Band gaps across crystals that contain aluminium

For this table we took 14 crystals that contain aluminium and ran HSE06 calculations in VASP to get their band gaps. The structures we used had already been relaxed with PBEsol, a different method from the one used here. Mean atomic mass was taken straight from the formula rather than from the calculations.

```
crystal       structure  band gap (eV)  mean atomic mass (u)
LiAlPCl          P6_3mc            0.0                 25.09
AlGa4In3Sb8          Cm            0.5                101.53
ScAl3C3        P6_3/mmc            0.7                 23.13
Al2GaIn3Sb6       P-4m2            1.0                 99.89
YAlInN3            Amm2            1.1                 45.45
AlGaIn2As4           Pm            1.1                 78.25
Al3AsP2            P3m1            2.0                 36.30
Al2InP3            Imm2            2.2                 43.62
GaAlP2               Pm            2.3                 39.66
AlInCdO4            R3m            2.5                 45.46
Sc2AlGaCd2O8         Pm            3.6                 38.53
AlInO3              R3m            3.9                 37.96
LaAlO3         P6_3/mmc            5.1                 42.78
RbAlF4           P4/mbm            9.5                 31.41
```

Between mean atomic mass and band gap we found no clear relation in this table. Of all the crystals, RbAlF4 had the largest band gap, 9.5 eV, and LiAlPCl had the smallest band gap, 0.0 eV.